The table lists the change in volume per atom, substitution energy and distance to the site's neighbours of 9 copper-doped crystals that contain silicon, all calculated with PET-OMat-S in UPET.

| crystal | crystal structure | defect | change in volume (%) | substitution energy (eV) | mean distance to neighbours (Å) |
|---|---|---|---|---|---|
| CoNi2Si6 | P-3m1 | Cu-doped, cell of 36 atoms | 1.28 | 2.03 | 2.3898 |
| Ni8Si3Ge5 | Pm | Cu-doped, cell of 32 atoms | -0.77 | 0.97 | 2.4878 |
| CoNi2RuSi8 | P2/m | Cu-doped, cell of 24 atoms | 0.94 | 1.38 | 2.4172 |
| CoNiSi4 | Pmmn | Cu-doped, cell of 24 atoms | 1.78 | 1.90 | 2.3914 |
| CdAg2SiS4 | Pmn2_1 | Cu-doped, cell of 32 atoms | -2.46 | 1.05 | 2.3550 |
| HfCoNiSi2 | I-4m2 | Cu-doped, cell of 25 atoms | 0.21 | 1.77 | 2.3450 |
| CoNi3Si8 | Pmmm | Cu-doped, cell of 24 atoms | 1.45 | 1.69 | 2.3983 |
| ZrTiSi2Ge2 | C2 | Cu-doped, cell of 36 atoms | 0.06 | 1.09 | 2.9553 |
| CaNi4Si2Pb | P-6m2 | Cu-doped, cell of 32 atoms | 0.51 | 0.55 | 2.4952 |

- The substitution energy ranges from 0.55 eV for Cu-doped CaNi4Si2Pb up to 2.03 eV for Cu-doped CoNi2Si6.
- Crystals with a larger change in volume per atom tend to have a higher substitution energy as well.
- Not every pair fits, however. Compared with Cu-doped HfCoNiSi2, Cu-doped CoNi2RuSi8 has the larger change in volume per atom, 0.94 % against 0.21 %, and still its substitution energy of 1.38 eV is lower than the 1.77 eV of Cu-doped HfCoNiSi2.
- If we separate the 5 crystals that contain cobalt from the rest, their mean substitution energy is 1.75 eV, compared with 0.92 eV for the rest.

The defects are neutral, and their energies refer to atoms exchanged with the pure elements.